Computed values of gap between filled and empty levels and substitution energy for ruthenium-doped crystals

The table below lists the gap between filled and empty levels and substitution energy of 13 ruthenium-doped crystals, as calculated with r2SCAN in VASP.

```
crystal     crystal structure                      defect  gap between filled and empty levels (eV)  substitution energy (eV)
GaN               zinc blende  Ru-doped, cell of 32 atoms                                     0.000                       4.8
GaCuSe2                 I-42d  Ru-doped, cell of 32 atoms                                     0.000                       2.4
InP               zinc blende  Ru-doped, cell of 32 atoms                                     0.000                       1.8
GaInP2                     Cm  Ru-doped, cell of 32 atoms                                     0.029                       1.7
CuSbS2                   Pnma  Ru-doped, cell of 32 atoms                                     0.134                       1.9
Cu2ZnSnS4               I-42m  Ru-doped, cell of 32 atoms                                     0.338                       1.1
Cu2ZnSnSe4                I-4  Ru-doped, cell of 32 atoms                                     0.379                       1.5
MgRh2O4                spinel  Ru-doped, cell of 28 atoms                                     0.538                       0.3
Ta3N5                    Cmcm  Ru-doped, cell of 48 atoms                                     0.562                       6.0
KNbO3                    Amm2  Ru-doped, cell of 40 atoms                                     1.295                       7.1
MgTa2O6              P4_2/mnm  Ru-doped, cell of 36 atoms                                     1.340                       7.5
HfSiO4               I4_1/amd  Ru-doped, cell of 48 atoms                                     1.375                      11.2
SrCaOsH6                F-43m  Ru-doped, cell of 36 atoms                                     2.762                      -0.1
```

Splitting the table into the 3 crystals that contain gallium and the remainder gives mean gaps between filled and empty levels of 0.010 eV and 0.872 eV, respectively. Knowing the substitution energy of a crystal in the table gives little indication of its gap between filled and empty levels.

Each defect is taken to be neutral, and its energy is for atoms exchanged with the pure elements.